# Gap between filled and empty levels, change in volume per atom and substitution energy of point defects in crystals that contain tellurium

The gap between filled and empty levels, change in volume per atom and substitution energy of 7 point defects in crystals that contain tellurium were computed with HSE06 in the unnamed plane-wave code. The table collects the results.

| crystal | crystal structure | defect | gap between filled and empty levels (eV) | change in volume (%) | substitution energy (eV) |
|---|---|---|---|---|---|
| Sr5TeSe4 | I4/m | As-doped, cell of 40 atoms | 1.02 | 0.318 | 3.1 |
| Ga2TeSe2 | I4_1md | P-doped, cell of 30 atoms | 0.00 | -0.517 | 2.0 |
| Zn4CdTe4Se | Imm2 | Ag-doped, cell of 50 atoms | 0.00 | -0.411 | 1.8 |
| MgTe | wurtzite | Ti-doped, cell of 48 atoms | 2.41 | 0.201 | 0.8 |
| InCuTe2 | I-42d | Ag-doped, cell of 32 atoms | 1.03 | 1.413 | 0.1 |
| GaAgTe2 | I-42d | In-doped, cell of 32 atoms | 1.16 | 1.311 | 0.0 |
| ZnAg2GeTe4 | I-4 | Ga-doped, cell of 32 atoms | 0.00 | -0.368 | -0.3 |

Of all entries, Ag-doped InCuTe2 has the largest change in volume per atom (1.413 %). P-doped Ga2TeSe2 has the smallest (-0.517 %). In general, a larger gap between filled and empty levels goes with a larger change in volume per atom, with some exceptions. Ti-doped MgTe and Ag-doped InCuTe2 go against this tendency. The gap between filled and empty levels of Ti-doped MgTe is larger (2.41 eV against 1.03 eV), yet its change in volume per atom is smaller (0.201 % against 1.413 %). For the 3 crystals that contain selenium, the mean change in volume per atom is -0.203 %, against 0.639 % for the rest.

Defect energies are given for neutral defects, with atoms exchanged with the pure elements.